### Calculated volume per atom, bulk modulus and density of states near the Fermi level of crystals that contain germanium

The table below gives the volume per atom, bulk modulus and density of states near the Fermi level of 9 crystals that contain germanium. All values were obtained from PBEsol calculations carried out in the unnamed code.

<table>
<tr><th>crystal</th><th>volume per atom (Å³)</th><th>bulk modulus (GPa)</th><th>DOS within 0.2 eV of the Fermi level (states/eV per atom)</th></tr>
<tr><td>Mg2TiGeSe6 (R3)</td><td>22.2</td><td>62.7</td><td>0.14</td></tr>
<tr><td>GeSn2C (P-4m2)</td><td>21.6</td><td>78.2</td><td>0.18</td></tr>
<tr><td>ThPt2Ge2 (P4/nmm)</td><td>18.7</td><td>164.8</td><td>0.39</td></tr>
<tr><td>Pt4SiGe (C2/m)</td><td>15.9</td><td>215.7</td><td>0.25</td></tr>
<tr><td>TaNb2Ge6 (C222)</td><td>15.9</td><td>161.5</td><td>0.40</td></tr>
<tr><td>TiWGe (P-62m)</td><td>15.4</td><td>198.3</td><td>0.89</td></tr>
<tr><td>HfNiGe (P6_3mc)</td><td>15.2</td><td>161.6</td><td>0.25</td></tr>
<tr><td>TaV2Ge6 (C222)</td><td>14.8</td><td>154.8</td><td>0.51</td></tr>
<tr><td>Re2SiGe (P2_1)</td><td>14.0</td><td>250.4</td><td>0.69</td></tr>
</table>

Values of the density of states near the Fermi level range from 0.14 states/eV per atom for Mg2TiGeSe6 to 0.89 states/eV per atom for TiWGe. In general, the volume per atom tends to be smaller where the density of states near the Fermi level is higher. This tendency is not without exceptions. TaNb2Ge6 has a higher density of states near the Fermi level than HfNiGe (0.40 states/eV per atom against 0.25 states/eV per atom), yet its volume per atom is larger (15.9 Å³ against 15.2 Å³).